Log entry: net spin moment per atom and mean nearest-neighbour distance of crystals of space group Amm2

Table of net spin moment per atom and mean nearest-neighbour distance for 6 crystals of space group Amm2. The calculations were done in VASP with PBEsol. The mean atomic mass is not a calculated result. It follows directly from the formula.

```
crystal,net moment per atom (μB),mean nearest-neighbour distance (Å),mean atomic mass (u)
MnFe5Co2Pd2,1.848,2.4176,66.49
Mn5FeSn2,1.215,2.4819,70.99
NaLiFe2F6,0.800,2.0716,25.56
Co4NiRu3,0.693,2.4883,74.70
Li4Mn4As3P,0.502,2.4336,41.94
Co3Cu3Sn2,0.221,2.5368,75.61
```

There is a general tendency for a larger mean nearest-neighbour distance to come with a higher mean atomic mass. Compare Li4Mn4As3P with MnFe5Co2Pd2: mean nearest-neighbour distance is 2.4336 Å and 2.4176 Å, mean atomic mass is 41.94 u and 66.49 u. So Li4Mn4As3P has the larger mean nearest-neighbour distance but the lower mean atomic mass. Co3Cu3Sn2 comes out with the largest mean nearest-neighbour distance, 2.5368 Å. The smallest mean nearest-neighbour distance belongs to NaLiFe2F6, at 2.0716 Å. Keep in mind that these calculations say nothing about whether every crystal here can actually be made. Some exist only on paper.